## Crystals of space group P321, with computed mean nearest-neighbour distance, minimum optical phonon frequency, maximum zone-centre phonon frequency without LO shift and density

Listed below are the mean nearest-neighbour distance, minimum optical phonon frequency, maximum zone-centre phonon frequency without LO shift and density of 6 crystals of space group P321. None of the values is taken from experiment: each was calculated with CHGNet 0.3.0, with the chgnet package used for the runs.

| crystal | mean nearest-neighbour distance (Å) | min. optical phonon at Γ (cm⁻¹) | max. phonon at Γ, no LO shift (cm⁻¹) | density (g/cm³) |
|---|---|---|---|---|
| ZrHfO2 | 2.1761 | -61.3 | 374.4 | 9.57 |
| HfTiO2 | 2.1097 | -97.8 | 426.6 | 9.05 |
| Cu3WPb3Sb2O14 | 1.9824 | -91.6 | 674.4 | 6.81 |
| Hg3WPb3Sb2O14 | 2.0273 | -53.5 | 677.8 | 7.48 |
| Mg3WPb3Sb2O14 | 1.9904 | 39.2 | 693.7 | 6.20 |
| Cd3WPb3Sb2O14 | 2.0168 | -51.0 | 698.9 | 6.72 |

Crystals with a larger mean nearest-neighbour distance are generally found to have a higher density as well, although the trend is not followed in every case. If Mg3WPb3Sb2O14 is compared with Cu3WPb3Sb2O14, the tendency is seen to be reversed. The mean nearest-neighbour distance of Mg3WPb3Sb2O14 (1.9904 Å) is larger than that of Cu3WPb3Sb2O14 (1.9824 Å), whereas its density (6.20 g/cm³) is lower than that of Cu3WPb3Sb2O14 (6.81 g/cm³). Of the crystals listed, ZrHfO2 has the largest mean nearest-neighbour distance (2.1761 Å), while Cu3WPb3Sb2O14 has the smallest mean nearest-neighbour distance (1.9824 Å).

It should be observed that the negative entries in the phonon table stand for imaginary frequencies. Their presence means that the structure is unstable in this form. The calculations do not decide whether all the crystals can be made, and some of them have not been made at all.